For each of 12 crystals that contain tungsten, the volume per atom, Fermi velocity and density of states near the Fermi level were calculated using HSE06 as implemented in the unnamed code, and the results are collected in the following table.

```
crystal  structure  volume per atom (Å³)  mean Fermi velocity (×10⁵ m/s)  DOS within 0.2 eV of the Fermi level (states/eV per atom)
Nb3W         Fm-3m                  17.2                            6.84                                                       0.93
TaNbW2     Heusler                  16.7                            7.21                                                       0.67
Ti2AlW      P4/mmm                  16.0                            5.21                                                       0.40
RuW           Pmma                  14.5                            4.49                                                       0.78
Ru2WMo      P4/mmm                  14.4                            6.68                                                       0.82
VW       CsCl type                  14.3                            6.59                                                       0.71
V2W         I4/mmm                  13.9                            5.04                                                       0.97
V3W         P4/mmm                  13.7                            5.14                                                       1.05
V3W          Fm-3m                  13.7                            5.57                                                       1.06
Cu2W        P6/mmm                  13.0                            3.91                                                       0.55
TaWN2         P3m1                  12.3                            3.19                                                       0.59
WMoN2         P3m1                  11.5                            4.09                                                       0.42
```

The values of volume per atom span the interval between 11.5 Å³, for WMoN2, and 17.2 Å³, for Nb3W. In most cases, a crystal whose Fermi velocity is higher also has a volume per atom that is larger. The trend does not hold for V3W (Fm-3m) and RuW. The Fermi velocity is higher for V3W (Fm-3m) (5.57 ×10⁵ m/s) than for RuW (4.49 ×10⁵ m/s), but the volume per atom of V3W (Fm-3m), 13.7 Å³, is smaller than the 14.5 Å³ of RuW.